## Tabulated volume per atom, formation energy, density of states near the Fermi level and density of crystals that contain niobium

This memo reports the volume per atom, formation energy, density of states near the Fermi level and density of 9 crystals that contain niobium. All values were calculated with r2SCAN+SOC using the unnamed code.

<table>
<tr><th>crystal</th><th>volume per atom (Å³)</th><th>formation energy (eV/atom)</th><th>DOS within 0.2 eV of the Fermi level (states/eV per atom)</th><th>density (g/cm³)</th></tr>
<tr><td>NbAl6W (P4/mmm)</td><td>15.3</td><td>−0.30</td><td>0.395</td><td>5.947</td></tr>
<tr><td>NbMoSi (Fmmm)</td><td>15.3</td><td>−0.46</td><td>0.796</td><td>7.849</td></tr>
<tr><td>Zr2Nb4C3 (P-3m1)</td><td>15.0</td><td>−0.62</td><td>0.766</td><td>7.260</td></tr>
<tr><td>Nb3C2 (P-3m1)</td><td>13.1</td><td>−0.62</td><td>0.517</td><td>7.687</td></tr>
<tr><td>Zr3NbC4 (Cmmm)</td><td>12.5</td><td>−0.99</td><td>0.215</td><td>6.858</td></tr>
<tr><td>Ta2NbCN2 (Pm)</td><td>11.7</td><td>−1.02</td><td>0.215</td><td>11.743</td></tr>
<tr><td>TaNbN2 (P4/mmm)</td><td>10.7</td><td>−1.03</td><td>0.450</td><td>11.742</td></tr>
<tr><td>Nb3MoN4 (Pmm2)</td><td>10.5</td><td>−1.05</td><td>0.240</td><td>8.522</td></tr>
<tr><td>Nb3VN4 (Pmm2)</td><td>10.2</td><td>−1.26</td><td>0.229</td><td>7.883</td></tr>
</table>

As a rule, though not without exceptions, the crystals with the higher density are those with the lower formation energy. This does not hold for NbMoSi and Zr3NbC4. The density is 7.849 g/cm³ for NbMoSi and 6.858 g/cm³ for Zr3NbC4, whereas the formation energy is −0.46 eV/atom for NbMoSi and −0.99 eV/atom for Zr3NbC4, so that the formation energy of NbMoSi is higher. A further exception concerns Ta2NbCN2 and Nb3VN4: Ta2NbCN2 has the higher density (11.743 g/cm³ against 7.883 g/cm³), yet its formation energy (−1.02 eV/atom) is higher than that of Nb3VN4 (−1.26 eV/atom). The 4 crystals that contain nitrogen have a mean density of 9.973 g/cm³, compared with 7.120 g/cm³ for the remaining crystals. NbMoSi and Nb3VN4 have almost equal densities, 7.849 g/cm³ and 7.883 g/cm³. Their formation energies, however, are clearly different: −0.46 eV/atom and −1.26 eV/atom. The highest density in the table belongs to Ta2NbCN2 (11.743 g/cm³). The lowest belongs to NbAl6W (5.947 g/cm³).